Density of states near the Fermi level, maximum atomic spin moment and distance to the site's neighbours across point defects in crystals that contain iron

This table covers 11 point defects in crystals that contain iron and gives density of states near the Fermi level, maximum atomic spin moment and distance to the site's neighbours for each. The values come from r2SCAN calculations run in the unnamed plane-wave code.

\begin{tabular}{lrrrrr}
\hline
crystal & crystal structure & defect & DOS within 0.4 eV of the Fermi level (states/eV per atom) & max. spin moment of an atom (μB) & mean distance to neighbours (Å) \\
\hline
ThFe2 & cubic Laves & 25\% Hf & 1.0 & 2.504 & 3.0592 \\
Fe3Ge & Fm-3m & Sb-doped, cell of 32 atoms & 0.8 & 2.753 & 2.5781 \\
Al3FeCo4 & Im-3m & Cr-doped, cell of 32 atoms & 0.4 & 2.885 & 2.4564 \\
Fe & fcc & Ge-doped, cell of 27 atoms & 0.8 & 2.904 & 2.5713 \\
AlFeCo2 & Heusler & Zn-doped, cell of 32 atoms & 0.5 & 2.941 & 2.4611 \\
GaFeCo2 & Heusler & Ge-doped, cell of 32 atoms & 0.4 & 2.980 & 2.4394 \\
FeNi & C2 & 16.7\% Co & 0.7 & 3.009 & 2.5040 \\
Fe3Co5Pd2 & P3m1 & 16.7\% Al & 0.9 & 3.045 & 2.5962 \\
FeNi3 & Cu3Au type & Cu-doped, cell of 32 atoms & 0.6 & 3.209 & 2.5014 \\
Fe5Ni4Pt & P4/mmm & 20\% Mn & 0.7 & 3.611 & 2.5715 \\
Mn2Fe3Ni7 & Fmmm & 7.14\% Ag & 0.6 & 3.613 & 2.6323 \\
\hline
\end{tabular}

- Crystals with a higher density of states near the Fermi level tend to have a larger distance to the site's neighbours.
- One exception is Ge-doped Fe. Its density of states near the Fermi level is higher than that of Mn2Fe3Ni7 with 7.14% Ag, 0.8 states/eV per atom against 0.6 states/eV per atom. Yet its distance to the site's neighbours is smaller, 2.5713 Å against 2.6323 Å.
- The mean density of states near the Fermi level is 0.6 states/eV per atom for the 4 crystals that contain cobalt, and 0.7 states/eV per atom for the rest.